For 11 crystals of two elements I calculated the effective electron mass and minimum direct gap with mBJ, running the calculations in VASP. The results are in the table that follows. The crystal structures used here had already been relaxed with PBE.

| crystal | structure | electron mass (mₑ) | minimum direct gap (eV) |
|---|---|---|---|
| GaSb | zinc blende | 0.031 | 0.5 |
| GeSe | R3m | 0.310 | 0.7 |
| GeTe | R3m | 0.166 | 0.8 |
| Si3C | P3 | 0.469 | 1.6 |
| SnO2 | rutile | 0.272 | 2.5 |
| AlAs | zinc blende | 0.359 | 2.7 |
| GaN | zinc blende | 0.217 | 2.7 |
| ZrO2 | fluorite | 1.064 | 4.9 |
| NiF2 | rutile | 2.857 | 6.4 |
| Lu2O3 | C2/m | 1.264 | 6.6 |
| CO2 | P6_222 | 0.931 | 7.6 |

A larger effective electron mass usually goes with a larger minimum direct gap here. The tendency does not hold for Si3C and GaN. The effective electron mass of Si3C is 0.469 mₑ and that of GaN is 0.217 mₑ, but the minimum direct gap of Si3C, 1.6 eV, is smaller than the 2.7 eV of GaN.